# Crystals of space group I4/mcm compared by elastic constant C44, elastic constant C33, elastic constant C13 and longitudinal speed of sound

We start from 13 crystals of space group I4/mcm. For each of them the table gives the elastic constant C44, elastic constant C33, elastic constant C13 and longitudinal speed of sound, calculated at the PET-OMat-S level with UPET 0.3.1.

| crystal | C44 (GPa) | C33 (GPa) | C13 (GPa) | longitudinal speed of sound (km/s) |
|---|---|---|---|---|
| Al3Mo5 | 70.9 | 378.5 | 97.1 | 6.4 |
| VMo4Si2Ge | 95.3 | 335.6 | 137.1 | 6.7 |
| Ta2Ni | 71.9 | 325.2 | 142.7 | 4.5 |
| Al2Pt | 21.9 | 309.4 | 81.3 | 4.6 |
| AlPd3 | 53.2 | 220.4 | 128.1 | 4.7 |
| In2Pt | 16.6 | 156.3 | 65.3 | 3.3 |
| Mn2P | 66.5 | 154.6 | 80.5 | 5.6 |
| CoPb2 | 17.5 | 89.6 | 40.6 | 2.6 |
| PtPb2 | 7.5 | 87.2 | 48.0 | 2.4 |
| Th2Cu | 24.8 | 83.9 | 50.2 | 2.8 |
| TlSe | 4.9 | 56.7 | 10.8 | 2.0 |
| GaTlTe2 | 9.8 | 52.9 | 10.4 | 2.2 |
| KPb2Br5 | 5.4 | 16.6 | 6.1 | 2.1 |

The longitudinal speed of sound is highest for VMo4Si2Ge, at 6.7 km/s, and lowest for TlSe, at 2.0 km/s. Crystals with a higher longitudinal speed of sound mostly have a higher elastic constant C44 as well, although this is a tendency rather than a strict rule. Compare AlPd3 with Ta2Ni. Although AlPd3 has the higher longitudinal speed of sound of the two (4.7 km/s against 4.5 km/s), its elastic constant C44 of 53.2 GPa is lower than the 71.9 GPa of Ta2Ni.